Listed here are surface energy and mean nearest-neighbour distance for 11 films with (11-20) faces. They were obtained from calculations with UPET at the PET-OMat-S level.

```
crystal            crystal structure   film  surface energy (J/m²)  mean nearest-neighbour distance (Å)
TaWN2(11-20)                   P-6m2  7.3 Å                   2.03                                2.123
ScBC(11-20)                 P6_3/mmc  5.8 Å                   1.99                                1.888
YScAlN3(11-20)                  P3m1  8.0 Å                   1.96                                2.069
Al3Cu4(11-20)                   R-3m  5.4 Å                   1.19                                2.505
AlAg(11-20)                  WC type  4.4 Å                   0.91                                2.664
TiAs(11-20)                 P6_3/mmc  3.6 Å                   0.89                                2.511
MgAl2Si2(11-20)                P-3m1  6.1 Å                   0.87                                2.555
ZnSiCS(11-20)                    R3m  8.2 Å                   0.72                                1.984
Pb5SeS4(11-20)                  R-3m  6.3 Å                   0.52                                2.734
SnPb4S5(11-20)                  R-3m  6.3 Å                   0.48                                2.696
Ga2InSb2As(11-20)               P3m1  8.6 Å                   0.34                                2.627
```

- Of the crystals listed, Pb5SeS4(11-20) has the largest mean nearest-neighbour distance, at 2.734 Å, and ScBC(11-20) the smallest, at 1.888 Å.
- Crystals with a larger mean nearest-neighbour distance tend to have a lower surface energy, though not in every case.
- The tendency does not hold for Al3Cu4(11-20) compared with ZnSiCS(11-20). With a larger mean nearest-neighbour distance (2.505 Å, against 1.984 Å for ZnSiCS(11-20)), Al3Cu4(11-20) has a higher surface energy, 1.19 J/m² against 0.72 J/m².
- A further exception is AlAg(11-20). Its mean nearest-neighbour distance is larger than that of MgAl2Si2(11-20) (2.664 Å against 2.555 Å), yet its surface energy is higher (0.91 J/m² against 0.87 J/m²).